Films that contain magnesium: calculated ionisation energy, electron affinity and band gap

Using VASP 6.6.1 with r2SCAN, I obtained ionisation energy, electron affinity and band gap for 7 films that contain magnesium. These are listed in the table. For the structures, I used those obtained earlier by relaxation with PBE.

```
crystal          crystal structure    film  ionisation energy (eV)  electron affinity (eV)  band gap (eV)
MgO(110)                 rock salt   7.5 Å                     4.8                     2.4            2.4
Mg3Zn2O5(110)               I4/mmm   6.4 Å                     5.2                     2.6            2.6
MgS(001)                 rock salt   7.8 Å                     5.8                     2.4            3.4
MgPbTeSe(11-20)                R3m   6.4 Å                     4.8                     3.8            1.0
MgSiN2(11-20)                 P3m1   6.2 Å                     5.2                     2.9            2.3
Mg4ZnS5(100)                  C2/m  21.2 Å                     5.2                     3.5            1.7
Mg2SeS(11-20)                  R3m   8.3 Å                     6.5                     3.0            3.5
```

Sorting by ionisation energy shows a tendency: the crystals with a higher ionisation energy mostly have a larger band gap. Mg4ZnS5(100) and MgO(110) are an exception. Mg4ZnS5(100) has the higher ionisation energy (5.2 eV against 4.8 eV). Yet its band gap is smaller, at 1.7 eV against 2.4 eV.